The table below lists the density and volume per atom of 12 crystals of space group Cmmm that contain oxygen. All values were calculated with PET-OMAD-S using UPET 0.3.1.

| crystal | density (g/cm³) | volume per atom (Å³) |
|---|---|---|
| ScNbN2O | 3.760 | 16.1 |
| TaNbO5 | 4.460 | 18.8 |
| ZrTi2SiO8 | 4.644 | 10.2 |
| SnSO4 | 5.383 | 11.0 |
| MoSiO4 | 5.590 | 9.3 |
| HfTi3O8 | 5.756 | 10.8 |
| Re2MoO9 | 5.797 | 14.6 |
| SnTeO4 | 6.352 | 13.5 |
| TaNb3O8 | 6.954 | 11.7 |
| VIrO4 | 8.424 | 10.1 |
| NbRuW2O8 | 8.647 | 11.0 |
| HfWO4 | 9.986 | 11.8 |

Among the crystals in the table, TaNbO5 has the largest volume per atom (18.8 Å³), and MoSiO4 has the smallest volume per atom (9.3 Å³). In this table the volume per atom and the density show no clear relation to each other. A useful relation here is that the density is the mean atomic mass divided by the volume per atom, where mass in u divided by volume in Å³, times 1.6605, gives g/cm³.

The calculations describe each crystal as if it existed, but they do not show that it can be made, and some of these crystals exist only on paper.